## Values of minimum direct gaps across crystals of space group R-3m

The table lists the minimum direct gaps of 10 crystals of space group R-3m, calculated with PBEsol in Elk. All structures had been relaxed with PBE prior to these calculations. Mean atomic masses follow from the composition and are not outputs of the calculations.

| crystal | minimum direct gap (eV) | mean atomic mass (u) |
|---|---|---|
| Pb2SeS | 0.4 | 131.4 |
| NaTlO2 | 0.6 | 64.8 |
| ZrRuN2 | 0.7 | 55.1 |
| K2Sn2O3 | 1.2 | 51.9 |
| LiBiO2 | 1.4 | 62.0 |
| Na2Sn2O3 | 1.5 | 47.3 |
| KYS2 | 2.9 | 48.0 |
| LaOF | 4.2 | 58.0 |
| LiAlO2 | 6.2 | 16.5 |
| NaYF4 | 6.7 | 31.3 |

Crystals with a higher mean atomic mass tend to have a smaller minimum direct gap. Compared with ZrRuN2, LiBiO2 has a higher mean atomic mass, 62.0 u against 55.1 u, and nevertheless a larger minimum direct gap, 1.4 eV against 0.7 eV. With 6.7 eV, NaYF4 shows the largest minimum direct gap. Pb2SeS shows the smallest, with 0.4 eV.